# Maximum atomic spin moments computed for crystals of space group Cmce that contain oxygen

Calculations with r2SCAN in VASP give the maximum atomic spin moments of the 12 crystals of space group Cmce that contain oxygen shown in the table. These calculations start from structures relaxed with PBE+U. The mean atomic mass column is derived from the formula of each crystal, not calculated.

```
crystal    mean atomic mass (u)  max. spin moment of an atom (μB)
Ba4Cr2O7                  58.87                              2.80
V2ZnPb2O8                 54.59                              0.00
CsRbMnO3                  53.55                              2.83
Sr2VSn2O6                 50.87                              0.86
CsCaMnO3                  45.99                              3.64
RbSrCrO3                  45.51                              2.68
BaNaCrO3                  43.39                              2.82
Mn3Rh2O8                  38.36                              3.94
Mn2Fe3O8                  31.18                              4.04
V2MnNi2O8                 30.94                              4.42
V2Fe2CoO8                 30.81                              3.73
Ca4Fe2O7                  29.54                              3.90
```

As a rule, though not without exception, a crystal with a higher mean atomic mass has a smaller maximum atomic spin moment. An exception: CsRbMnO3 has a higher mean atomic mass than RbSrCrO3 (53.55 u and 45.51 u), but the maximum atomic spin moment of CsRbMnO3, 2.83 μB, is larger than that of RbSrCrO3, 2.68 μB. Reading down the maximum atomic spin moment column, the largest value is that of V2MnNi2O8, 4.42 μB, and the smallest value is that of V2ZnPb2O8, 0.00 μB.